For 12 crystals of space group P-6m2 that contain nitrogen, the table reports the lattice parameter a, formation energy and density. These are calculated values: VASP was used with rSCAN throughout.

| crystal | a (Å) | formation energy (eV/atom) | density (g/cm³) |
|---|---|---|---|
| ZrTiN2 | 3.06 | -1.8574 | 6.4 |
| TiMoN2 | 2.86 | -1.2213 | 7.3 |
| TiWN2 | 2.86 | -1.1960 | 10.9 |
| HfNbN2 | 3.03 | -1.6384 | 11.3 |
| TaNbN2 | 2.94 | -1.3873 | 11.6 |
| V2W3N5 | 2.81 | -0.7216 | 12.6 |
| W3Mo2N5 | 2.85 | -0.3286 | 13.4 |
| Ta4NbN5 | 2.94 | -1.3560 | 13.6 |
| HfWN2 | 2.94 | -0.9762 | 15.0 |
| Hf2W3N5 | 2.94 | -0.8167 | 15.2 |
| Ta4WN5 | 2.93 | -1.1324 | 15.2 |
| Ta2W3N5 | 2.89 | -0.6683 | 15.7 |

The largest lattice parameter a in the table belongs to ZrTiN2, at 3.06 Å. The smallest belongs to V2W3N5, at 2.81 Å. Looking at the formation energy and the lattice parameter a side by side, one tends to fall as the other rises. Not every pair follows the trend. Hf2W3N5, whose formation energy is higher than that of TiMoN2 (-0.8167 eV/atom versus -1.2213 eV/atom), has a lattice parameter a of 2.94 Å, which is larger than the 2.86 Å found for TiMoN2. HfWN2 and TiWN2 also go against the tendency. Of the two, HfWN2 has the higher formation energy (-0.9762 eV/atom versus -1.1960 eV/atom), and still its lattice parameter a is larger, with 2.94 Å for HfWN2 against 2.86 Å for TiWN2.